Mean nearest-neighbour distance and band gap were calculated for 7 crystals that contain yttrium with PBEsol in VASP and are collected below.

```json
[
  {"crystal": "LaYAl2O6 (Pmma)", "mean nearest-neighbour distance (Å)": 1.978, "band gap (eV)": 3.930},
  {"crystal": "Y3ScO6 (R3)", "mean nearest-neighbour distance (Å)": 2.157, "band gap (eV)": 4.527},
  {"crystal": "YSc5N6 (Pmmm)", "mean nearest-neighbour distance (Å)": 2.242, "band gap (eV)": 0.000},
  {"crystal": "YSc2InN4 (I4/mmm)", "mean nearest-neighbour distance (Å)": 2.303, "band gap (eV)": 0.598},
  {"crystal": "La5YO9 (Cm)", "mean nearest-neighbour distance (Å)": 2.351, "band gap (eV)": 3.759},
  {"crystal": "YAl3Ni2 (P6/mmm)", "mean nearest-neighbour distance (Å)": 2.557, "band gap (eV)": 0.000},
  {"crystal": "YNbSe4 (P-4m2)", "mean nearest-neighbour distance (Å)": 2.684, "band gap (eV)": 0.000}
]
```

In most rows a larger mean nearest-neighbour distance goes with a smaller band gap. Counterexample: mean nearest-neighbour distance of La5YO9 is larger than that of YSc5N6 (2.351 Å, 2.242 Å), yet the band gap of La5YO9 is larger (3.759 eV, 0.000 eV). Of all entries, YNbSe4 has the largest mean nearest-neighbour distance and LaYAl2O6 the smallest (2.684 Å and 1.978 Å).